# Crystals of three elements and their mean nearest-neighbour distance and Fermi velocity

We calculated the mean nearest-neighbour distance and Fermi velocity of 11 crystals of three elements with PBEsol in VASP. The results are collected in the table below. The mean atomic mass follows from the chemical formula alone, so it is not a calculated result.

| crystal | structure | mean nearest-neighbour distance (Å) | mean atomic mass (u) | mean Fermi velocity (×10⁵ m/s) |
|---|---|---|---|---|
| AlPN2 | P-4m2 | 1.90 | 21.49 | 8.05 |
| LiMoC2 | R-3m | 2.14 | 31.73 | 4.45 |
| BSbN2 | R3m | 1.73 | 40.15 | 4.97 |
| Al2CoNi | Cm | 2.44 | 42.90 | 3.37 |
| CdNiO2 | P3m1 | 1.98 | 50.78 | 1.72 |
| NbMoC2 | Pmm2 | 2.20 | 53.22 | 3.65 |
| TiAgS2 | P-3m1 | 2.51 | 54.96 | 3.36 |
| FeCo2Ni | P2/m | 2.46 | 58.10 | 2.98 |
| AlCu2Ag | Heusler | 2.60 | 65.49 | 12.54 |
| InCuPd2 | P-6m2 | 2.57 | 97.80 | 5.18 |
| NaAu2Sb | Heusler | 2.95 | 134.67 | 7.73 |

Crystals with a larger mean nearest-neighbour distance mostly have a higher mean atomic mass as well. This is a tendency, not a strict rule. The tendency does not hold for AlPN2 and BSbN2. For AlPN2, the mean nearest-neighbour distance is 1.90 Å and the mean atomic mass is 21.49 u. For BSbN2, they are 1.73 Å and 40.15 u. So AlPN2 has the larger mean nearest-neighbour distance but the lower mean atomic mass. The mean nearest-neighbour distance is largest for NaAu2Sb, at 2.95 Å, and smallest for BSbN2, at 1.73 Å.